**Calculated values of shear modulus and transverse speed of sound: crystals of space group Cm**

The table lists the shear modulus and transverse speed of sound of 16 crystals of space group Cm, calculated with PET-OMAD-S in UPET.

```
crystal        shear modulus (GPa)  transverse speed of sound (km/s)
YSc4InN6                     126.8                              4.83
SiGe9Sn2                      33.2                              2.52
Ga3SbAsP                      37.6                              2.70
Cd4Ge4As3P5                   18.1                              1.92
NaLiSi2Ge2N6                  91.9                              4.83
YScAlN3                      115.0                              4.80
YSc2AlGaIn3N8                101.3                              3.92
Mg4TeS3                       15.0                              2.37
ZnCd4Se4S                     17.4                              1.78
In6SbAs3P2                    24.9                              2.15
Ge5SnC6                      124.4                              4.51
GeSn2TeSe3                    17.9                              1.71
Ga4SbAs2P                     35.8                              2.63
Pd8Ge4Sn3Pb                   37.6                              1.93
AlGaSbP                       33.3                              2.79
SnPb4Te2Se3                   19.8                              1.57
```

Crystals with a higher shear modulus generally have a higher transverse speed of sound as well, though not without exception. SnPb4Te2Se3 does not follow this pattern: its shear modulus is higher than that of Mg4TeS3 (19.8 GPa against 15.0 GPa), yet its transverse speed of sound is lower (1.57 km/s against 2.37 km/s). Likewise, Pd8Ge4Sn3Pb has a higher shear modulus than SiGe9Sn2 (37.6 GPa and 33.2 GPa respectively), although its transverse speed of sound, 1.93 km/s, is lower than the 2.52 km/s found for SiGe9Sn2.